Sheets that contain selenium: effective hole mass and mean nearest-neighbour distance

All effective hole mass and mean nearest-neighbour distance values in the following table come from r2SCAN+D3(BJ) calculations in VASP. The table covers 10 sheets that contain selenium.

| crystal | form | hole mass (mₑ) | mean nearest-neighbour distance (Å) |
|---|---|---|---|
| HfPtSe2S2 | 2 layers | 0.36 | 2.47 |
| TiPt2Se4S2 | 2 layers | 0.36 | 2.44 |
| ZrHf2Se6 | single layer | 0.20 | 2.67 |
| Bi2Te2Se | 2 layers | 0.57 | 3.05 |
| In2SeS | single layer | 3.94 | 2.55 |
| In6Se5S | 2 layers | 3.67 | 2.61 |
| ZrPtSe2S2 | 2 layers | 0.68 | 2.48 |
| MoSe2 | 4 layers | 0.95 | 2.53 |
| In4Te2SeS | single layer | 0.23 | 2.70 |
| Ga2TeSe | 4 layers | 2.32 | 2.50 |

Sorting the table by mean nearest-neighbour distance does not bring the effective hole mass values into any recognizable order. ZrPtSe2S2 and Ga2TeSe have nearly the same mean nearest-neighbour distance (2.48 Å and 2.50 Å) but clearly different effective hole masses (0.68 mₑ and 2.32 mₑ). The largest mean nearest-neighbour distance in the table belongs to Bi2Te2Se (3.05 Å), the smallest to TiPt2Se4S2 (2.44 Å).